# Table: Fermi velocity and density of states near the Fermi level for crystals of two elements

Listed below are 11 crystals of two elements with their Fermi velocity and density of states near the Fermi level, as obtained from r2SCAN calculations in GPAW. Keep in mind where the structures come from. They were relaxed earlier with PBEsol. The mean atomic mass is not a calculated result. It follows directly from the formula.

| crystal | structure | mean atomic mass (u) | mean Fermi velocity (×10⁵ m/s) | DOS within 0.2 eV of the Fermi level (states/eV per atom) |
|---|---|---|---|---|
| PtSi | CsCl type | 112 | 10.87 | 0.3 |
| TaB2 | P6/mmm | 68 | 9.25 | 0.3 |
| TaN | rock salt | 97 | 9.97 | 0.4 |
| WC | Cmcm | 98 | 7.44 | 0.4 |
| InTl | R-3m | 160 | 12.82 | 0.4 |
| NbRh3 | Cu3Au type | 100 | 5.59 | 0.5 |
| ZrAu2 | I4/mmm | 162 | 2.55 | 0.5 |
| TiCo | CsCl type | 53 | 4.37 | 0.6 |
| ZrIr3 | Cu3Au type | 167 | 5.39 | 0.6 |
| AlRh | R-3m | 65 | 5.67 | 0.7 |
| TiW2 | CdI2 type | 139 | 3.83 | 1.0 |

Now compare Fermi velocity and density of states near the Fermi level. Crystals with a higher Fermi velocity mostly have a lower density of states near the Fermi level. This is a tendency, not a strict rule. Not every pair follows the trend. For AlRh the Fermi velocity is 5.67 ×10⁵ m/s and the density of states near the Fermi level is 0.7 states/eV per atom. For ZrAu2 they are 2.55 ×10⁵ m/s and 0.5 states/eV per atom. So AlRh has the higher Fermi velocity, but its density of states near the Fermi level is higher. In this set, InTl has the highest Fermi velocity: 12.82 ×10⁵ m/s. ZrAu2 lies at the other end, with 2.55 ×10⁵ m/s.